For this exercise we computed the mean nearest-neighbour distance and work function of 8 films with (110) faces with PBEsol, using VASP 6.6.1, and collected the results in the following table.

| crystal | crystal structure | film | mean nearest-neighbour distance (Å) | work function (eV) |
|---|---|---|---|---|
| Ga2In3N5(110) | – | 8 Å, Ga at the surface | 2.1536 | 5.3 |
| Cr2Al(110) | – | 8 Å, Al at the surface | 2.3262 | 5.0 |
| Al2Ru(110) | I4/mmm | 4.4 Å | 2.5579 | 4.6 |
| AgRh4(110) | – | 13 Å, Ag at the surface | 2.6493 | 4.4 |
| SiSn2As3(110) | – | 12 Å, Si at the surface | 2.6577 | 4.9 |
| AlSb(110) | Cmcm | 12.5 Å | 2.7502 | 4.7 |
| MgAu(110) | CsCl type | 4.6 Å | 2.7700 | 3.9 |
| LiPb(110) | CsCl type | 5.0 Å | 3.0189 | 3.4 |

There is a general tendency in the table for the mean nearest-neighbour distance to decrease as the work function increases. Not every pair follows the trend. Compare SiSn2As3(110) and Al2Ru(110): the work function is 4.9 eV for SiSn2As3(110) and 4.6 eV for Al2Ru(110), while the mean nearest-neighbour distance is 2.6577 Å and 2.5579 Å, so here the mean nearest-neighbour distance is larger for the crystal whose work function is larger. The work function ranges from 3.4 eV for LiPb(110) up to 5.3 eV for Ga2In3N5(110).